### Calculated linear thermal expansion coefficient at 300 K, basal-plane Drude plasma energy and elastic constant C33 for crystals of two elements

The table below gives the linear thermal expansion coefficient at 300 K, basal-plane Drude plasma energy and elastic constant C33 of 11 crystals of two elements, calculated with PBEsol in VASP 6.6.1.

\begin{tabular}{lrrrr}
\hline
crystal & structure & linear thermal expansion at 300 K (×10⁻⁶/K) & basal-plane Drude plasma energy (eV) & C33 (GPa) \\
\hline
PtRu2 & CdI2 type & 6.9 & 9.0 & 584 \\
AlAg & I4\_1/amd & 20.5 & 8.3 & 163 \\
VB2 & P6/mmm & 5.4 & 5.9 & 511 \\
WP & WC type & 5.0 & 5.6 & 549 \\
Ag2F & CdI2 type & 23.6 & 5.5 & 232 \\
LaC2 & I4/mmm & 9.7 & 5.4 & 378 \\
YCu5 & P6/mmm & 13.1 & 4.6 & 216 \\
TaNi3 & I4/mmm & 8.5 & 4.5 & 356 \\
LaGa2 & P6/mmm & 11.9 & 4.2 & 106 \\
TiAs & NiAs type & 8.0 & 3.0 & 210 \\
Ni4Mo & I4/m & 8.9 & 3.0 & 334 \\
\hline
\end{tabular}

Of all the crystals listed, Ag2F has the largest linear thermal expansion coefficient at 300 K (23.6 ×10⁻⁶/K) and WP the smallest (5.0 ×10⁻⁶/K). Here elastic constant C33 and linear thermal expansion coefficient at 300 K tend to go in opposite directions: where the elastic constant C33 is higher, the linear thermal expansion coefficient at 300 K is mostly smaller. The tendency does not hold everywhere. Take Ag2F and LaGa2: Ag2F has the higher elastic constant C33, 232 GPa against 106 GPa, but its linear thermal expansion coefficient at 300 K of 23.6 ×10⁻⁶/K is larger than the 11.9 ×10⁻⁶/K of LaGa2.